## The density, maximum atomic spin moment, formation energy and mean nearest-neighbour distance of crystals that contain iron

This table contains the density, maximum atomic spin moment, formation energy and mean nearest-neighbour distance of 6 crystals that contain iron. All values were obtained from calculations with OFR2 in VASP 6.6.1.

| crystal | density (g/cm³) | max. spin moment of an atom (μB) | formation energy (eV/atom) | mean nearest-neighbour distance (Å) |
|---|---|---|---|---|
| Fe3Sn (Cu3Au type) | 8.90 | 2.43 | 0.0827 | 2.6631 |
| Fe2Ni2Pd5Si (P4/mmm) | 9.99 | 3.02 | −0.0530 | 2.5790 |
| FeCo (CsCl type) | 8.63 | 2.81 | −0.1041 | 2.4299 |
| MnFe2Co (P4/mmm) | 8.53 | 2.48 | 0.0141 | 2.4246 |
| MnFe3 (Fm-3m) | 8.54 | 2.19 | 0.0557 | 2.4131 |
| Ba2Al3FeO8 (P3) | 4.25 | 3.85 | −2.7666 | 1.9103 |

Among these crystals, the formation energy is highest for Fe3Sn (0.0827 eV/atom) and lowest for Ba2Al3FeO8 (−2.7666 eV/atom). The maximum atomic spin moment and the formation energy tend to move in opposite directions: crystals with a larger maximum atomic spin moment mostly show a lower formation energy. Compared with MnFe3, Fe3Sn has the larger maximum atomic spin moment (2.43 μB against 2.19 μB) and nevertheless the higher formation energy (0.0827 eV/atom against 0.0557 eV/atom), contrary to the tendency.